### Calculated effective electron mass, effective hole mass and band gap for crystals that contain bromine

For 18 crystals that contain bromine, the effective electron mass, effective hole mass and band gap were calculated with PBEsol, using CP2K. The results are given in the following table. The mean atomic mass requires no calculation of the kind described here. It is fixed by the formula.

```
crystal              electron mass (mₑ)  hole mass (mₑ)  band gap (eV)  mean atomic mass (u)
CsBrO3 (R3m)                       0.94           3.056          3.721                    52
KBrO3 (R3m)                        0.65           1.400          3.259                    33
Ca2I3Br (C2/m)                     0.62           0.812          3.298                    90
Cs2TeBrCl5 (I4mm)                  0.56           1.973          2.316                    72
Cs2TeBr3Cl3 (Fmm2)                 0.48           1.644          2.026                    82
Sr2CaAsBr3 (P4/mmm)                0.36           0.306          1.254                    76
SrCa2AsBr3 (P4/mmm)                0.36           0.290          1.171                    69
Sr3AsBr3 (Pm-3m)                   0.36           0.318          1.331                    82
SnPbBr2O (Immm)                    0.35           0.647          1.261                   100
Cs3Bi2Br9 (P-3m1)                  0.35           1.259          2.345                   110
CsBaBr3 (Pnma)                     0.33           1.641          4.151                   102
CsSnIBrCl (Pmm2)                   0.33           0.314          0.911                    99
SrMgBr4 (P4/mmm)                   0.30           0.764          1.784                    72
Cs3I2Br (C2/m)                     0.27           0.945          3.692                   122
K2CuBiBr6 (Fm-3m)                  0.26           0.359          0.408                    83
Cs2Tl2BrCl5 (I4mm)                 0.24           0.530          0.521                    93
CsSnBrCl2 (P4/mmm)                 0.12           0.070          0.514                    80
Cu2IBr (R3m)                       0.10           0.284          0.332                    83
```

Among these crystals the effective hole mass is largest for CsBrO3 (3.056 mₑ) and smallest for CsSnBrCl2 (0.070 mₑ). In general, the band gap is larger where the effective hole mass is larger. An exception is found in Cs2TeBrCl5 and Cs3I2Br: the effective hole mass of Cs2TeBrCl5 is larger (1.973 mₑ against 0.945 mₑ), but its band gap of 2.316 eV is smaller than the 3.692 eV of Cs3I2Br. A nearly equal effective hole mass (1.644 mₑ for Cs2TeBr3Cl3, 1.641 mₑ for CsBaBr3) does not bring an equal band gap here: the values are 2.026 eV and 4.151 eV. The mean effective hole mass is 1.701 mₑ among the 3 crystals that contain oxygen and 0.767 mₑ among the remainder.